**Computed Poisson's ratio, elastic constant C44, Debye temperature and density for crystals with the Heusler structure that contain ruthenium**

Each of the 15 crystals with the Heusler structure that contain ruthenium below appears with its Poisson's ratio, elastic constant C44, Debye temperature and density. The values come from calculations with PBE in GPAW 26.7.0.

| crystal | Poisson's ratio | C44 (GPa) | elastic Debye temperature (K) | density (g/cm³) |
|---|---|---|---|---|
| Ru2SiGe | 0.33 | 58.42 | 429.52 | 9.416 |
| LiTaRu2 | 0.34 | 66.06 | 337.36 | 11.325 |
| Hf2NiRu | 0.37 | 66.87 | 260.48 | 12.802 |
| LiCrRu2 | 0.34 | 80.27 | 421.55 | 8.747 |
| TiTaRu2 | 0.36 | 87.29 | 337.76 | 11.677 |
| CoRu2Sn | 0.35 | 87.77 | 343.21 | 10.612 |
| LiRu2W | 0.33 | 89.21 | 379.89 | 11.847 |
| TiAlRu2 | 0.31 | 95.01 | 465.37 | 8.142 |
| Ru2SiAs | 0.32 | 100.15 | 440.78 | 9.247 |
| V2RuW | 0.30 | 100.55 | 439.08 | 11.371 |
| FeRu2Sn | 0.31 | 108.62 | 394.30 | 10.371 |
| AlRu2Mo | 0.34 | 109.49 | 414.60 | 9.445 |
| NbAlRu2 | 0.28 | 113.24 | 489.03 | 9.052 |
| Al2CoRu | 0.26 | 122.31 | 564.15 | 6.999 |
| TaAlRu2 | 0.27 | 128.81 | 458.00 | 11.512 |

As a rule, the crystals with the higher Debye temperature show the lower density. One exception involves TaAlRu2 and AlRu2Mo. Although TaAlRu2 has the higher Debye temperature, with 458.00 K against 414.60 K, its density of 11.512 g/cm³ is higher than that of AlRu2Mo, 9.445 g/cm³.

Averaged over the 5 crystals that contain aluminium, the density comes to 9.030 g/cm³, compared with 10.742 g/cm³ for the rest. At the top of the range in density stands Hf2NiRu with 12.802 g/cm³. At the bottom stands Al2CoRu with 6.999 g/cm³.